## Table of density, volume per atom and minimum direct gap: crystals of space group C2/c

Calculated with PBE in CP2K 2026.2, the density, volume per atom and minimum direct gap of 6 crystals of space group C2/c are collected in the table below.

| crystal | density (g/cm³) | volume per atom (Å³) | minimum direct gap (eV) |
|---|---|---|---|
| K2SiO3 | 2.26 | 18.87 | 2.7 |
| LaTaO4 | 7.54 | 14.09 | 4.3 |
| GeO2 | 3.50 | 16.56 | 3.3 |
| YTaO4 | 7.43 | 12.44 | 4.3 |
| InCuSi2O6 | 3.69 | 14.87 | 1.3 |
| ScTaO4 | 7.16 | 11.21 | 3.9 |

Crystals with a higher density mostly have a larger minimum direct gap as well. Compare InCuSi2O6 with K2SiO3: the density is 3.69 g/cm³ against 2.26 g/cm³, while the minimum direct gap is 1.3 eV against 2.7 eV, so InCuSi2O6 has the smaller minimum direct gap despite the higher density. The 3 crystals that contain tantalum have a mean minimum direct gap of 4.2 eV, the others one of 2.4 eV.